### Calculated volume per atom, formation energy and density for crystals of space group Pmm2

For 11 crystals of space group Pmm2, the volume per atom, formation energy and density were calculated with r2SCAN, using the unnamed code. The results are given in the following table. Not all of these crystals are known to be obtainable. Such calculations cannot decide this, and some exist only in calculation.

```
crystal      volume per atom (Å³)  formation energy (eV/atom)  density (g/cm³)
ReW3O12                    13.732                      -2.151             7.03
RhRu5                      13.519                      -0.001            12.45
Co2NiRuSi8                 13.180                      -0.382             5.27
Ti2TaCu6Pt3                13.863                      -0.197            12.41
Co2PtRuSi8                 13.862                      -0.391             6.38
TiTaNbRu3                  15.321                      -0.481            11.29
Ru2AsSe                    16.599                       0.077             8.90
Ta2NbWSi4                  15.702                      -0.208             9.93
Ti2TaNi6Pt3                12.950                      -0.531            12.97
Ti2TaPt3Rh6                14.443                      -0.781            14.17
MnFe2Ni6Pd3                12.213                      -0.150             9.50
```

No clear connection between the formation energy and the volume per atom is apparent in these data. The largest volume per atom in the table is that of Ru2AsSe, at 16.599 Å³, and the smallest is that of MnFe2Ni6Pd3, at 12.213 Å³. For the 3 entries that contain nickel, the mean volume per atom comes to 12.781 Å³. The rest of the table averages 14.630 Å³.